For 14 aluminium vacancies, maximum shift of a host atom and outward shift of the neighbours were calculated with PET-MAD-S 1.6, using UPET 0.3.1. The results are tabulated below.

| crystal | crystal structure | defect | max. shift of a host atom (Å) | mean outward shift of neighbours (Å) |
|---|---|---|---|---|
| Al5CuWMo | P4/mmm | Al vacancy (next to 6 Al, 2 Cu, 2 Mo and 2 W), cell of 31 atoms | 0.13 | −0.05 |
| Ta2Al12WMo | Pmmm | Al vacancy (site 6 of 6), cell of 31 atoms | 0.11 | −0.04 |
| AlCu3Ag3Sn | Pm | Al vacancy, cell of 31 atoms | 0.11 | 0.00 |
| Al3CoRhRu | Amm2 | Al vacancy (next to 6 Al, 2 Co, 2 Rh and 4 Ru), cell of 23 atoms | 0.04 | −0.01 |
| Al5Ga | C2/m | Al vacancy (site 3 of 3), cell of 35 atoms | 0.11 | −0.05 |
| AlGaInAs3 | P3m1 | Al vacancy, cell of 23 atoms | 0.22 | −0.04 |
| Al7Si | P4/mmm | Al vacancy (site 1 of 3), cell of 31 atoms | 0.06 | −0.06 |
| Al3In3Sb2AsP3 | Pmm2 | Al vacancy (next to 3 P and 1 Sb), cell of 47 atoms | 2.24 | −0.50 |
| HfNbAl6 | C2/m | Al vacancy (next to 8 Al, 2 Hf and 2 Nb), cell of 47 atoms | 0.07 | −0.02 |
| Al7Cu | Pmmm | Al vacancy (site 1 of 4), cell of 31 atoms | 0.48 | −0.06 |
| AlB2As2P | P3m1 | Al vacancy (site 2 of 2), cell of 47 atoms | 0.33 | −0.26 |
| Sc4Al2CuIr | R-3m | Al vacancy, +0.5% biaxial strain in the (0001) plane, cell of 31 atoms | 0.25 | −0.11 |
| Al4Ir2Ru2Mo | P3m1 | Al vacancy (next to 1 Ir, 3 Mo and 6 Ru), cell of 35 atoms | 1.06 | −0.24 |
| TaAl6Cu2Mo2 | Cm | Al vacancy (next to 6 Al, 2 Cu, 3 Mo and 1 Ta), cell of 32 atoms | 0.32 | −0.03 |

As a rule, the maximum shift of a host atom is smaller in crystals whose outward shift of the neighbours is larger. The Al vacancy in TaAl6Cu2Mo2 and the Al vacancy in Al7Si break the pattern. Outward shift of the neighbours: −0.03 Å for the Al vacancy in TaAl6Cu2Mo2, −0.06 Å for the Al vacancy in Al7Si. Maximum shift of a host atom: 0.32 Å for the Al vacancy in TaAl6Cu2Mo2, 0.06 Å for the Al vacancy in Al7Si, so the maximum shift of a host atom of the Al vacancy in TaAl6Cu2Mo2 is larger. The 3 crystals that contain arsenic have a mean maximum shift of a host atom of 0.93 Å. The others average 0.25 Å. At the top of the maximum shift of a host atom range is the Al vacancy in Al3In3Sb2AsP3 with 2.24 Å. At the bottom is the Al vacancy in Al3CoRhRu with 0.04 Å.